### Maximum instantaneous d-shell moment and maximum lasting d-shell moment of crystals of space group Cm

Below are 9 crystals of space group Cm with their maximum instantaneous d-shell moment and maximum lasting d-shell moment, calculated with PBEsol+DMFT using w2dynamics. All structures had been relaxed with r2SCAN before these calculations. The DMFT results are for the paramagnetic state at 600 K.

```
crystal       max. instantaneous moment of a d shell (μB)  max. lasting moment of a d shell (μB)
NbW2CN2                                              1.59                                  0.015
CrPd3Pt                                              4.13                                  3.980
CrPdPt3                                              3.83                                  3.602
Hf2NbVN4                                             1.77                                  0.437
Ta3NbO5                                              1.56                                  0.062
Ca2Fe2BrClO4                                         4.74                                  4.710
TaV3B4                                               1.78                                  0.074
AlNiAg3                                              1.02                                  0.517
FeCoNi4Pt3                                           2.86                                  2.655
```

Ordering the crystals by rising maximum lasting d-shell moment puts them roughly in order of rising maximum instantaneous d-shell moment too. The tendency does not hold for AlNiAg3 and NbW2CN2. With 0.517 μB, AlNiAg3 has a larger maximum lasting d-shell moment than NbW2CN2 (0.015 μB), while its maximum instantaneous d-shell moment, 1.02 μB, is smaller than that of NbW2CN2 (1.59 μB).

Whether every one of these crystals can actually be made is beyond what these calculations show. Some exist only on paper.